The table lists band gaps for 7 crystals of three elements, calculated with HSE06 in Quantum ESPRESSO 7.5. These calculations start from structures relaxed with r2SCAN+rVV10. Mean atomic mass follows directly from composition and needs no calculation.

```
crystal  structure  band gap (eV)  mean atomic mass (u)
MgH2O2       P-3m1            6.4                    12
CaH2O2       P-3m1            6.0                    15
AlB2N3          Cm            4.0                    15
CdH2O2       P-3m1            3.2                    29
MnH2O2       P-3m1            2.8                    18
FeH2O2       P-3m1            2.5                    18
CrPS4         C2/m            2.0                    35
```

The largest band gap in the table belongs to MgH2O2 (6.4 eV), the smallest to CrPS4 (2.0 eV). In most pairs of crystals, the one with the larger band gap has the lower mean atomic mass. The tendency does not hold for CdH2O2 and FeH2O2. Despite a larger band gap (3.2 eV against 2.5 eV), CdH2O2 has a higher mean atomic mass, 29 u against 18 u.